This table holds lattice parameter a and lattice parameter b for 15 crystals of space group P2/m that contain selenium. The values come from optB88-vdW calculations in SIESTA 5.4.2.

| crystal | a (Å) | b (Å) |
|---|---|---|
| Pb4TeSeS2 | 7.62 | 4.40 |
| Bi2Te2Se | 7.59 | 4.39 |
| Bi4TeSe2S3 | 7.23 | 4.20 |
| Bi2SeS2 | 7.15 | 4.13 |
| HfSeS | 6.03 | 3.70 |
| ZrSeS | 6.02 | 3.73 |
| TiSeS | 5.93 | 3.48 |
| WSnSe4 | 5.92 | 3.66 |
| GeSeS | 5.90 | 3.60 |
| TiSnSe2S2 | 5.90 | 3.65 |
| SnSeS | 5.89 | 3.85 |
| PtWSe4 | 5.78 | 3.60 |
| WSnSe2S2 | 5.72 | 3.50 |
| ReSnSe4 | 5.71 | 3.72 |
| PtReSe4 | 5.60 | 3.53 |

Lattice parameter a and lattice parameter b mostly rise together here. One exception: TiSeS has a larger lattice parameter a than ReSnSe4 (5.93 Å against 5.71 Å), while its lattice parameter b is smaller (3.48 Å against 3.72 Å). The lattice parameter a increases at every step of the series TiSeS 5.93 Å, ZrSeS 6.02 Å, HfSeS 6.03 Å, where one element moves down a group. The lattice parameter a ranges from 5.60 Å for PtReSe4 to 7.62 Å for Pb4TeSeS2.